Point defects in crystals that contain sulfur compared by defect formation energy and maximum shift of a host atom

The defect formation energy and maximum shift of a host atom shown here were calculated for 7 point defects in crystals that contain sulfur with Quantum ESPRESSO at the rev-vdW-DF2 level.

```
crystal,crystal structure,defect,defect formation energy (eV),max. shift of a host atom (Å)
WSeS,P-6m2,"S-on-W antisite (next to 6 S), cell of 24 atoms",5.2,0.073
PtWTeS3,P3m1,"Pt interstitial, cell of 25 atoms",0.4,0.970
Ta2PdS6,C2/m,"Pd interstitial, cell of 28 atoms",0.1,0.088
BiSCl,Pnma,"Ar interstitial, cell of 25 atoms",1.8,0.679
Mo4TeSe4S3,P3m1,"Se-on-Mo antisite (site 3 of 4), cell of 36 atoms",5.1,0.217
ZrPtSe3S,P3m1,"Zr vacancy, cell of 23 atoms",6.6,0.076
Mo2TeS3,P3m1,"Li interstitial, cell of 37 atoms",-0.3,1.460
```

Crystals with larger maximum shifts of a host atom mostly have lower defect formation energies. The Ar interstitial in BiSCl and the Pd interstitial in Ta2PdS6 go against this. The Ar interstitial in BiSCl has the larger maximum shift of a host atom (0.679 Å against 0.088 Å), yet its defect formation energy, 1.8 eV, is higher than that of the Pd interstitial in Ta2PdS6, 0.1 eV. At 6.6 eV, the defect formation energy of the Zr vacancy in ZrPtSe3S is the highest in the table. At -0.3 eV, that of the Li interstitial in Mo2TeS3 is the lowest.

All defects are treated as neutral. Their energies refer to exchange of atoms with the pure elements.